### Crystals that contain cobalt, computed formation energy and shear modulus

Below are formation energy and shear modulus of 16 crystals that contain cobalt. The values come from PET-OMat-S calculations run in UPET 0.3.1. Mean atomic mass is not a calculated result. It follows from the formula.

```
crystal,formation energy (eV/atom),shear modulus (GPa),mean atomic mass (u)
CoPdPtRu (Pmmm),0.1398,97,115.38
Co9RhIr2 (P-62m),0.0368,108,84.81
CoNi3Cu8Ag4 (P3m1),0.1711,47,73.43
CoGe2 (rutile),-0.0818,57,68.06
Co3PtSi3Ge (R3),-0.4279,68,66.10
Ti2Co3PtSi2 (Pm),-0.4658,40,65.47
Fe4Co3Pd (Im-3m),0.0375,35,63.32
FeCoNi2 (P4/mmm),-0.0645,92,58.04
MnCo3 (Pmm2),0.0423,103,57.93
MnFe2Co3 (P4/mmm),0.0390,75,57.24
Ti5Co11 (P4mm),-0.2316,67,55.47
Mn3ZnGa2Co2N2 (Fmmm),-0.1366,42,51.55
Mn2CoNiSi2 (P-6m2),-0.4395,80,47.28
Al6CoNi2 (P-31m),-0.2741,44,37.58
CoNi2B3 (Amm2),-0.2674,115,34.79
Li6MnCoN4 (I222),-0.5000,62,17.63
```

At the top of the shear modulus range is CoNi2B3 with 115 GPa. At the bottom is Fe4Co3Pd with 35 GPa. Shear modulus and formation energy show no clear relation in this table.